Crystals that contain selenium: minimum optical phonon frequency and Debye temperature

Calculations with rVV10 in the unnamed code provided the minimum optical phonon frequency and Debye temperature of 6 crystals that contain selenium, which are summarized in the table below. The mean atomic mass requires no calculation of the crystal. It is obtained from the formula alone.

| crystal | structure | min. optical phonon at Γ (cm⁻¹) | elastic Debye temperature (K) | mean atomic mass (u) |
|---|---|---|---|---|
| As4Te4SeS | P2/m | -32.12 | 219.5 | 92.11 |
| PdSeS | P2_1/c | 29.51 | 227.3 | 72.48 |
| Sb4TeSe5 | Cm | 38.48 | 209.7 | 100.95 |
| Sb4Te4SeS | P2/m | 40.60 | 196.4 | 110.85 |
| Sc2Se3 | Pnma | 55.70 | 315.5 | 65.37 |
| PdSe2 | Pbca | 65.12 | 185.9 | 88.12 |

Of all entries, PdSe2 shows the lowest Debye temperature, 185.9 K, and Sc2Se3 the highest, 315.5 K. When the crystals are compared pairwise, the one with the higher mean atomic mass mostly has the lower Debye temperature. Against this trend, Sb4TeSe5 has a higher mean atomic mass than PdSe2 (100.95 u versus 88.12 u), and still the Debye temperature of Sb4TeSe5 is higher: 209.7 K against 185.9 K. A few frequencies in this table may be negative. These are imaginary frequencies, and their presence means the structure would not remain stable in the form shown.